Table of calculated lattice parameter a, band gap and density: crystals of space group R-3m that contain bismuth

The table collects the calculated lattice parameter a, band gap and density of 7 crystals of space group R-3m that contain bismuth, obtained with r2SCAN+rVV10 as implemented in the unnamed plane-wave code. Unlike the other quantities, the mean atomic mass was not calculated but derived from the formula.

| crystal | a (Å) | band gap (eV) | density (g/cm³) | mean atomic mass (u) |
|---|---|---|---|---|
| Bi | 4.5226 | 0.00 | 9.788 | 209.0 |
| Bi3Se4 | 4.3233 | 0.00 | 7.689 | 134.7 |
| Bi4Te3 | 4.4482 | 0.00 | 8.292 | 174.1 |
| Bi2Te2Se | 4.3036 | 0.51 | 7.579 | 150.4 |
| SnBiSbTe4 | 4.3720 | 0.54 | 6.825 | 137.1 |
| GeBiSbTe4 | 4.2924 | 0.58 | 6.819 | 130.5 |
| PbBi2Te4 | 4.4419 | 0.83 | 7.747 | 162.2 |

In most cases, the density is higher where the lattice parameter a is larger. The tendency does not hold for SnBiSbTe4 and Bi3Se4. With a lattice parameter a of 4.3720 Å, SnBiSbTe4 exceeds Bi3Se4 (4.3233 Å), but its density, 6.825 g/cm³, is lower than that of Bi3Se4, 7.689 g/cm³.